Computed lattice parameter a and density for a set of crystals of the Cu3Au type that contain copper

For 9 crystals of the Cu3Au type that contain copper, the lattice parameter a and density listed here were obtained from calculations with MEAM, carried out in LAMMPS. Unlike the other columns, the mean atomic mass requires no calculation, being fixed by the formula.

| crystal | mean atomic mass (u) | a (Å) | density (g/cm³) |
|---|---|---|---|
| Zr3Cu | 84.3 | 4.323 | 6.93 |
| CuPt3 | 162.2 | 3.860 | 18.74 |
| CuPd3 | 95.7 | 3.807 | 11.52 |
| Cu3Pt | 96.4 | 3.705 | 12.59 |
| Cu3Pd | 74.3 | 3.639 | 10.24 |
| CoCu3 | 62.4 | 3.613 | 8.78 |
| NiCu3 | 62.3 | 3.591 | 8.94 |
| Co3Cu | 60.1 | 3.571 | 8.76 |
| Ni3Cu | 59.9 | 3.544 | 8.94 |

At the upper end of the range in lattice parameter a stands Zr3Cu, with 4.323 Å. At the lower end stands Ni3Cu, with 3.544 Å. As a rule, the mean atomic mass and the lattice parameter a rise together in this table, although individual crystals may depart from this. An exception is found in Cu3Pt and Zr3Cu. The mean atomic mass of Cu3Pt is higher (96.4 u against 84.3 u), but its lattice parameter a, at 3.705 Å, is smaller than that of Zr3Cu, at 4.323 Å.